Calculated lattice parameter c and mean nearest-neighbour distance for crystals of space group P31m that contain nitrogen

Below you'll find lattice parameter c and mean nearest-neighbour distance for 9 crystals of space group P31m that contain nitrogen. These are calculated values. I used SevenNet with SevenNet-l3i5.

```
crystal        c (Å)  mean nearest-neighbour distance (Å)
Zr3Hf2NbC3N3  5.4965                                2.282
Zr3HfNb2C3N3  5.4986                                2.271
In6AsN5       6.0053                                2.230
Sc5AlN6       4.5104                                2.055
Sc3AlIn2N6    5.4098                                2.034
Al6AsN5       5.2789                                1.957
Al2Ga3InN6    5.2448                                1.948
AlGa5N6       5.2079                                1.939
Al5GaN6       5.0564                                1.906
```

There is a rough trend. A larger lattice parameter c mostly comes with a larger mean nearest-neighbour distance. The trend breaks for Al2Ga3InN6 and Sc5AlN6. Their lattice parameters c are 5.2448 Å and 4.5104 Å, their mean nearest-neighbour distances 1.948 Å and 2.055 Å. So Al2Ga3InN6 has the larger lattice parameter c but a smaller mean nearest-neighbour distance. Of all these crystals, In6AsN5 has the largest lattice parameter c and Sc5AlN6 the smallest. The values are 6.0053 Å and 4.5104 Å. The 6 crystals that contain aluminium have a mean lattice parameter c of 5.1180 Å. The others average 5.6668 Å.